Gap between filled and empty levels, maximum shift of a host atom and outward shift of the neighbours computed for point defects in crystals that contain oxygen

This table contains calculated values of the gap between filled and empty levels, maximum shift of a host atom and outward shift of the neighbours for 12 point defects in crystals that contain oxygen. The calculations were made with r2SCAN in the unnamed plane-wave code.

```
crystal	crystal structure	defect	gap between filled and empty levels (eV)	max. shift of a host atom (Å)	mean outward shift of neighbours (Å)
LiHO	–	O vacancy, sheet, cell of 23 atoms	4.028	1.0	-1.023
NaTi2BiO6	R3	Na-on-Ti antisite (6-fold site), cell of 30 atoms	0.026	0.6	0.257
NaCNO	R3m	Na vacancy, cell of 51 atoms	0.000	0.5	0.348
Os3Sn15O14	Cm	Sn vacancy (site 5 of 11), cell of 31 atoms	0.200	0.4	0.204
Ba2ScTaO6	P4/mmm	Sc-on-Ba antisite, cell of 30 atoms	0.000	0.4	-0.064
ZnCdO2	Cm	Cd vacancy, +3% biaxial strain in the (10-10) plane, cell of 35 atoms	0.000	0.3	0.153
ZnAlInO4	R3m	In-on-Al antisite, cell of 49 atoms	2.268	0.2	0.206
Zn2In2CdO6	R3m	In-on-Cd antisite, cell of 44 atoms	0.000	0.2	-0.094
Al2GaInO6	R3	In-on-Al antisite (site 1 of 2), cell of 40 atoms	3.795	0.2	0.163
Ga3InO6	Cm	In-on-Ga antisite (site 2 of 3), cell of 30 atoms	2.529	0.2	0.162
Mg4HfTiO8	C2/m	Ti-on-Mg antisite (4-fold site), cell of 28 atoms	0.000	0.2	-0.141
Zr3Hf3N4O6	Cm	O vacancy (site 2 of 6), cell of 31 atoms	1.176	0.1	0.011
```

For these crystals, the maximum shift of a host atom shows no clear dependence on the gap between filled and empty levels. A mean gap between filled and empty levels of 2.148 eV is found for the 4 crystals that contain indium, compared with 0.679 eV for the rest.